Each row of the table is one of 10 single layers that contain selenium. The columns hold band gap and ionisation energy, and these were computed in GPAW with PBE0@PBE. Before these calculations, each structure had been relaxed with PBEsol.

```
crystal      band gap (eV)  ionisation energy (eV)
Al4Ga2Se5S            3.55                    6.81
GaIn3Se4              3.17                    6.75
Ga5In3Se8             3.31                    6.75
In12TeSe10S           3.14                    6.71
Ga7InSe8              3.52                    6.71
PtSnSe3S              2.16                    6.31
HfSe2                 1.90                    6.21
GaIn5Te5Se            2.52                    6.19
BiSbTeSe2             1.95                    6.18
Pb2TeSe               1.89                    4.96
```

- The band gap and the ionisation energy tend to move together. A crystal with a larger band gap usually has a higher ionisation energy as well.
- Ga7InSe8 and GaIn3Se4 go against this tendency. Ga7InSe8 has the larger band gap of the two (3.52 eV and 3.17 eV), but its ionisation energy of 6.71 eV is lower than that of GaIn3Se4, which is 6.75 eV.
- The 4 crystals that contain tellurium have a mean ionisation energy of 6.01 eV. For the rest, the mean is 6.59 eV.
- For the ionisation energy, the two ends of the range are Al4Ga2Se5S and Pb2TeSe. Al4Ga2Se5S sits at the top with 6.81 eV, and Pb2TeSe sits at the bottom with 4.96 eV.
- HfSe2 has a band gap of 1.90 eV and Pb2TeSe one of 1.89 eV, so the two are nearly equal in this respect. Their ionisation energy tells a different story: 6.21 eV for HfSe2, 4.96 eV for Pb2TeSe.